Crystals of space group Aem2: lattice parameter b and lattice parameter c

Below are 11 crystals of space group Aem2. For each, the lattice parameter b and lattice parameter c are given. The values come from HSE06 calculations in VASP 6.6.1.

| crystal | b (Å) | c (Å) |
|---|---|---|
| ZnCu2GeS4 | 7.5718 | 10.55 |
| CdCu2GeS4 | 7.6962 | 10.89 |
| ZnBeGeSnP4 | 7.6555 | 10.92 |
| Zn2GaAgS4 | 7.6629 | 11.23 |
| Mg2AlAgS4 | 7.8807 | 11.35 |
| MgGa2SiAs4 | 7.9858 | 11.55 |
| CdCu2SiTe4 | 8.6203 | 12.16 |
| MgIn2SnAs4 | 8.5787 | 12.17 |
| Zn2AlCuTe4 | 8.6106 | 12.23 |
| Cu2HgSnTe4 | 8.8116 | 12.48 |
| MgAg2SnTe4 | 9.2120 | 12.77 |

Of all entries, MgAg2SnTe4 has the largest lattice parameter b: 9.2120 Å. At the other end is ZnCu2GeS4, with 7.5718 Å. As a rule, the lattice parameter b is larger where the lattice parameter c is larger. The rule is not strict. Not every pair fits. For ZnBeGeSnP4 the lattice parameter c is 10.92 Å and the lattice parameter b is 7.6555 Å. For CdCu2GeS4 they are 10.89 Å and 7.6962 Å. The lattice parameter b of ZnBeGeSnP4 is smaller, although its lattice parameter c is larger. For the 4 crystals that contain tellurium, the lattice parameter b averages 8.8136 Å. The remaining crystals average 7.8617 Å.